# Outward shift of the neighbours, maximum shift of a host atom, defect formation energy and density of states near the Fermi level across a set of point defects in crystals that contain niobium

This section looks at 10 point defects in crystals that contain niobium. For each of them, the outward shift of the neighbours, maximum shift of a host atom, defect formation energy and density of states near the Fermi level were calculated with PBE+D3(BJ), using VASP.

```
crystal      crystal structure                                             defect  mean outward shift of neighbours (Å)  max. shift of a host atom (Å)  defect formation energy (eV)  DOS within 0.4 eV of the Fermi level (states/eV per atom)
NbSnS4                   P-3m1                       Sn vacancy, cell of 23 atoms                                -0.074                          1.033                           3.2                                                       0.34
NbW2MoS8                 P-6m2          S vacancy (site 3 of 4), cell of 35 atoms                                -0.023                          0.026                           3.5                                                       0.20
NbTeSe                      Cm  Se-on-Te antisite (site 1 of 3), cell of 27 atoms                                -0.009                          0.032                          -0.7                                                       0.43
NbVS4                    P-6m2                       Nb vacancy, cell of 23 atoms                                -0.007                          0.055                           5.8                                                       0.56
NbMoSe4                  P-6m2                       Nb vacancy, cell of 23 atoms                                 0.005                          0.068                           4.3                                                       0.29
Ta2NbTe4Se2                 Cm  Se-on-Ta antisite (6-fold site), cell of 27 atoms                                 0.012                          0.476                           2.3                                                       0.41
HfNbS4                   P-3m1                Hf-on-Nb antisite, cell of 24 atoms                                 0.033                          0.034                          -1.6                                                       0.29
NbWMo2S8                  Pmm2   S-on-Mo antisite (site 1 of 2), cell of 24 atoms                                 0.039                          0.058                           5.6                                                       0.38
NbMo3Se3S5                P3m1   Se-on-S antisite (site 3 of 5), cell of 36 atoms                                 0.043                          0.052                           0.6                                                       0.20
NbWS4                      R3m                  S-on-W antisite, cell of 24 atoms                                 0.057                          0.129                           5.8                                                       0.52
```

In this table, there is no clear relation between the defect formation energy and the outward shift of the neighbours. Of the crystals in the table, the S-on-W antisite in NbWS4 has the largest outward shift of the neighbours, at 0.057 Å, and the Sn vacancy in NbSnS4 has the smallest outward shift of the neighbours, at -0.074 Å. Each defect is treated as neutral, and its energy is calculated for atoms exchanged with the pure elements.